Density of states near the Fermi level and mean nearest-neighbour distance of single layers

In this experiment 13 single layers were calculated with PBE in CP2K, and their density of states near the Fermi level and mean nearest-neighbour distance are set out below.

| crystal | DOS within 0.2 eV of the Fermi level (states/eV per atom) | mean nearest-neighbour distance (Å) |
|---|---|---|
| Re2SeS3 | 0.282 | 2.4187 |
| Ga2GeTe4 | 0.256 | 2.8113 |
| VWS4 | 0.477 | 2.3747 |
| TiReSe2S2 | 0.315 | 2.4340 |
| VMoTe2Se2 | 0.521 | 2.5922 |
| HfMoS4 | 0.608 | 2.4670 |
| ReMoO6 | 0.189 | 1.8060 |
| WTe2 | 0.146 | 2.7551 |
| Ti2SnTeSe3S2 | 0.288 | 2.5389 |
| Ta3Se2S4 | 0.751 | 2.5023 |
| CrMoO6 | 0.159 | 1.7488 |
| MoTeSe | 0.312 | 2.6214 |
| VTeS | 0.473 | 2.4875 |

Ordering the crystals by density of states near the Fermi level does not bring the mean nearest-neighbour distance into any recognisable order. The highest density of states near the Fermi level belongs to Ta3Se2S4 (0.751 states/eV per atom) and the lowest to WTe2 (0.146 states/eV per atom). A mean density of states near the Fermi level of 0.456 states/eV per atom is found for the 7 crystals that contain sulfur, and of 0.264 states/eV per atom for the rest.